## Calculated values of ionisation energy, band gap and electron affinity for films with (110) faces

The table lists the ionisation energy, band gap and electron affinity of 7 films with (110) faces, calculated with PBEsol in Quantum ESPRESSO. All crystal structures had been relaxed with r2SCAN before these calculations.

```
crystal     crystal structure    film  ionisation energy (eV)  band gap (eV)  electron affinity (eV)
NaH(110)            rock salt  10.2 Å                     4.1           2.83                     1.3
SiO2(110)              C222_1   8.8 Å                     7.0           2.79                     4.3
NaNO2(110)               Imm2  15.2 Å                     5.7           2.34                     3.3
BeS(110)          zinc blende   5.2 Å                     6.5           2.12                     4.4
SrC2(110)              I4/mmm  14.6 Å                     4.6           1.56                     3.1
AlSb(110)         zinc blende   8.8 Å                     4.9           0.76                     4.2
AlAs(110)         zinc blende   6.1 Å                     5.4           0.33                     5.1
```

In most cases, a higher ionisation energy was accompanied by a larger electron affinity. Compared with AlAs(110), SiO2(110) had a higher ionisation energy (7.0 eV against 5.4 eV) but a smaller electron affinity (4.3 eV against 5.1 eV), contrary to the trend. Of the crystals in the table, SiO2(110) had the highest ionisation energy (7.0 eV) and NaH(110) the lowest ionisation energy (4.1 eV).